Computed minimum direct gap and effective hole mass of crystals of space group R3m that contain phosphorus

For 8 crystals of space group R3m that contain phosphorus, I calculated the minimum direct gap and effective hole mass with PBE+D3(BJ) in CP2K, and the results are in the table below. For the geometries, I used structures relaxed with PBE.

```
crystal      minimum direct gap (eV)  hole mass (mₑ)
GaIn4P5                          0.3            0.10
Al5Sb2P3                         0.5            0.25
AlGa3In3P7                       0.7            0.18
Al3In2As3P2                      0.7            0.20
Al2In3P5                         1.2            0.22
Al3In4P7                         1.2            0.23
Al3Ga2AsP4                       1.3            0.26
GaAlP2                           1.9            0.29
```

Broadly speaking, a crystal with a larger effective hole mass also has a larger minimum direct gap, but the pattern is not strict. Against this, Al5Sb2P3 has a larger effective hole mass than Al2In3P5 (0.25 mₑ against 0.22 mₑ), while its minimum direct gap is smaller: 0.5 eV against 1.2 eV.